Calculations with PBE in the unnamed code supply the density of states near the Fermi level, change in volume per atom and distance to the site's neighbours of 15 point defects in crystals that contain nickel, which the following table sets side by side.

| crystal | crystal structure | defect | DOS within 0.4 eV of the Fermi level (states/eV per atom) | change in volume (%) | mean distance to neighbours (Å) |
|---|---|---|---|---|---|
| Co2NiS4 | I4_1/amd | Pb-doped, cell of 28 atoms | 0.6 | 6.200 | 2.619 |
| NiSi2 | fluorite | Sb-doped, cell of 24 atoms | 0.3 | 4.417 | 2.488 |
| ZnNiSn2 | P-3m1 | 25% Ag, −2% biaxial strain in the (0001) plane | 0.4 | 2.053 | 2.816 |
| TiNi | P2_1/m | 8.33% Ag, −1.5% biaxial strain in the (010) plane | 1.0 | 1.775 | 2.711 |
| NiB | Cmcm | 12.5% Cu | 0.4 | 1.424 | 2.216 |
| Mn2FeCo3Ni6 | Pmm2 | 16.7% Li | 1.1 | 0.873 | 2.535 |
| Ni3Pt | Cu3Au type | 25% Ag | 1.5 | 0.804 | 2.617 |
| Fe7Co4Ni3 | P4/mmm | 7.14% Mn | 0.9 | 0.762 | 2.574 |
| Fe2CoNi3Pt2 | C2/m | 25% Zn | 0.9 | 0.738 | 2.628 |
| Co3Ni2Si10 | C2/m | 5% Al | 0.3 | 0.731 | 2.393 |
| Ti3Co2NiSi3 | Amm2 | Mg-doped, cell of 36 atoms | 0.7 | 0.490 | 2.854 |
| NiPd2Pt5Si8 | Pm | 6.25% Ga | 0.3 | 0.362 | 2.635 |
| Hf6NiSb2 | P-62m | In-doped, cell of 27 atoms | 0.7 | 0.224 | 3.001 |
| Fe2Ni5 | Immm | 4% Co | 1.0 | 0.010 | 2.497 |
| CoNi3Si4 | R3 | C-doped, cell of 32 atoms | 0.4 | −1.238 | 2.542 |

In these crystals, the density of states near the Fermi level does not follow the distance to the site's neighbours in any clear way. Ni3Pt with 25% Ag and Fe2CoNi3Pt2 with 25% Zn have nearly the same distance to the site's neighbours, 2.617 Å and 2.628 Å, but clearly different densities of states near the Fermi level, 1.5 states/eV per atom and 0.9 states/eV per atom.